**Computed volume per atom and minimum direct gap for crystals that contain selenium**

This table collects PBE+D3(BJ) results for the volume per atom and minimum direct gap of 9 crystals that contain selenium. I performed the calculations with GPAW.

```
crystal            volume per atom (Å³)  minimum direct gap (eV)
MgSe (wurtzite)                    25.8                      2.7
Ga2SeS (C2/m)                      23.2                      1.2
PtSn2Se2S4 (P3m1)                  21.7                      1.2
ZnSe (P6_222)                      20.3                      0.8
ZnCd2SeS2 (P3m1)                   24.1                      0.7
Ga7InSe8 (P3m1)                    25.1                      0.7
AlGaSe3 (Pmn2_1)                   25.8                      0.6
HfSn2Se5S (Cm)                     24.8                      0.6
Hf4Se7S (Cm)                       23.9                      0.4
```

No consistent trend links the minimum direct gap to the volume per atom among these crystals.

Some of these crystals exist only on paper, and calculations like mine do not show whether all of them can be made.